# Films that contain magnesium: electron affinity, mean nearest-neighbour distance and band gap

Here we collect 8 films that contain magnesium and list their electron affinity, mean nearest-neighbour distance and band gap. All values were calculated with r2SCAN, using the unnamed plane-wave code.

| crystal | crystal structure | film | electron affinity (eV) | mean nearest-neighbour distance (Å) | band gap (eV) |
|---|---|---|---|---|---|
| Mg2ZnCdO4(11-20) | P3m1 | 8.3 Å | 3.7 | 1.9545 | 2.05 |
| MgHfIn2O6(11-20) | P-3m1 | 7.0 Å | 3.7 | 2.0320 | 2.34 |
| Mg2AlAgS4(100) | I-42m | 14.2 Å | 4.5 | 2.3106 | 1.98 |
| MgZnSe2(10-10) | R-3m | 7.7 Å | 4.5 | 2.4522 | 0.78 |
| MgAg2GeTe4(100) | I-42m | 12.7 Å | 5.2 | 2.6474 | 0.47 |
| MgZnHgTe3(11-20) | P3m1 | 6.7 Å | 3.6 | 2.6855 | 1.86 |
| Mg2Ge(110) | antifluorite | 13.5 Å | 3.3 | 2.7228 | 0.66 |
| MgTe(10-10) | NiAs type | 18.1 Å | 4.3 | 2.9384 | 1.64 |

A larger band gap usually goes with a smaller mean nearest-neighbour distance in this table. This is a tendency, and it has exceptions. A counterexample is MgTe(10-10), which has a larger band gap than MgAg2GeTe4(100) (1.64 eV against 0.47 eV) and still a mean nearest-neighbour distance that is larger (2.9384 Å against 2.6474 Å). The same thing happens for MgZnHgTe3(11-20) and MgZnSe2(10-10). Although MgZnHgTe3(11-20) has the larger band gap of the two (1.86 eV compared with 0.78 eV), its mean nearest-neighbour distance (2.6855 Å) is larger than that of MgZnSe2(10-10) (2.4522 Å).